Calculated volume per atom and density for crystals that contain tungsten

Calculated values of volume per atom and density are given for 8 crystals that contain tungsten. The calculations used PET-OMat-S in UPET 0.3.1. Mean atomic masses are taken from the formulae, not from the calculations.

```
crystal      structure  volume per atom (Å³)  mean atomic mass (u)  density (g/cm³)
Li2WO4          spinel                11.277                    37             5.51
Ba2ZnWO6         Fm-3m                14.067                    62             7.32
W2P3N               Cm                14.689                    79             8.94
Al4Ni2W3          C222                14.389                    86             9.96
Ta2Nb2CrWN6        P-6                11.111                    72            10.80
Co7W              Pmm2                11.422                    75            10.84
WSiGe           P4/mmm                14.523                    95            10.85
CoPtW2            Pmm2                14.486                   155            17.82
```

As a tendency, a higher mean atomic mass goes with a larger volume per atom. For CoPtW2 and W2P3N the order is different: CoPtW2 has the higher mean atomic mass (155 u versus 79 u), while its volume per atom (14.486 Å³) is smaller than that of W2P3N (14.689 Å³). Values of volume per atom range from 11.111 Å³ for Ta2Nb2CrWN6 to 14.689 Å³ for W2P3N.